Data set on crystals of space group P-62m, with mean nearest-neighbour distance and density

PBE calculations in VASP gave the mean nearest-neighbour distance and density listed here for 12 crystals of space group P-62m.

```
crystal,mean nearest-neighbour distance (Å),density (g/cm³)
Pt2Si,2.4308,15.6
AlRuW,2.4989,11.4
CoNiMo2P2,2.2839,8.4
Y3Ag3SiPb2,2.8797,8.1
LaHf3Bi5,2.8836,7.8
ZrNiP,2.4666,6.9
Ga6Si2B,2.5994,5.4
Y10Si3Ge3,2.9537,5.0
CaAgP,2.7670,4.9
Cs5AgSe3,3.2030,3.9
Cs5AgS3,3.0918,3.7
LiMg5,3.1250,1.6
```

In most pairs of crystals, the one with the larger mean nearest-neighbour distance had the lower density. Y3Ag3SiPb2 and ZrNiP did not fit the tendency. Y3Ag3SiPb2 had the larger mean nearest-neighbour distance, 2.8797 Å against 2.4666 Å, and still the higher density, 8.1 g/cm³ against 6.9 g/cm³.